A table of crystals of space group P-62m with Young's modulus, density and maximum zone-centre phonon frequency without LO shift

The Young's modulus, density and maximum zone-centre phonon frequency without LO shift below are computed values. We got them with PET-OMat-S in UPET, for 13 crystals of space group P-62m.

```
crystal      Young's modulus (GPa)  density (g/cm³)  max. phonon at Γ, no LO shift (cm⁻¹)
Li6CoAs2                      44.0            3.129                                425.49
Mg10InPb                      31.4            3.325                                218.99
TiCrB                        301.1            5.548                                605.96
NbCoSi                       237.7            7.338                                422.37
Zr3Co3SiGe2                  196.3            7.523                                329.13
Ni6Si2C                      223.3            7.641                                511.25
NbMnB                        424.0            7.809                                545.18
RuMoSi                       270.9            8.806                                433.70
TiTaSi                       242.5            8.993                                472.62
YGaPt                         92.3            9.852                                194.56
TaMnSi                       293.0           10.609                                443.36
PdIrSi                       136.7           12.514                                377.99
GaPt2                         97.8           16.682                                206.62
```

Put the Young's modulus next to the maximum zone-centre phonon frequency without LO shift. Mostly, when one goes up, so does the other. Here's an exception. The Young's modulus of Zr3Co3SiGe2, 196.3 GPa, is higher than the 44.0 GPa of Li6CoAs2. Even so, the maximum zone-centre phonon frequency without LO shift of Zr3Co3SiGe2 is lower: 329.13 cm⁻¹, where Li6CoAs2 has 425.49 cm⁻¹. Which crystal has the highest Young's modulus? That's NbMnB, at 424.0 GPa. The lowest belongs to Mg10InPb, at 31.4 GPa.